Calculated mean nearest-neighbour distance, band gap and formation energy of crystals that contain zinc

The table below lists the mean nearest-neighbour distance, band gap and formation energy of 14 crystals that contain zinc, as calculated with PBE in SIESTA.

```
crystal      structure  mean nearest-neighbour distance (Å)  band gap (eV)  formation energy (eV/atom)
MgZnW2O8            P2                                1.894          2.979                     −2.2327
ZnGeO3             R3c                                1.930          1.138                     −1.4632
Zn2Al3GaO8        R-3m                                1.953          3.416                     −2.3991
Zn2SnO3             C2                                2.034          0.550                     −1.2483
Zn4SeO3           Amm2                                2.040          0.000                     −1.1878
ZnCd2N2         I4/mmm                                2.095          0.000                      0.3010
MgZn2O3           Immm                                2.145          1.646                     −1.8534
ZnInNiP           P3m1                                2.388          0.000                     −0.0884
Zn3GeTeSe2S         Pm                                2.507          0.828                     −0.4517
Zn3Cd3P4         P-42m                                2.558          0.000                      0.1186
YZnSi            P-62m                                2.725          0.000                     −0.5634
Hf4ZnAl6Ag        C2/m                                2.771          0.000                     −0.3993
MgZn              C2/m                                2.774          0.000                     −0.0404
Mg5Zn5Au2           Pm                                2.816          0.000                     −0.0225
```

By and large, the band gap falls as the mean nearest-neighbour distance rises in this table, so that a larger mean nearest-neighbour distance usually means a smaller band gap. The tendency has exceptions. One is Zn3GeTeSe2S, which has a larger mean nearest-neighbour distance than Zn4SeO3 (2.507 Å against 2.040 Å) but a band gap of 0.828 eV, larger than the 0.000 eV of Zn4SeO3. ZnGeO3 and Zn2Al3GaO8 have nearly the same mean nearest-neighbour distance (1.930 Å and 1.953 Å), but clearly different band gap (1.138 eV and 3.416 eV). Looking down the column for mean nearest-neighbour distance, we find the largest value for Mg5Zn5Au2 (2.816 Å) and the smallest for MgZnW2O8 (1.894 Å).

It should be borne in mind that such calculations say nothing about whether each of these crystals can be prepared. Some are known only on paper.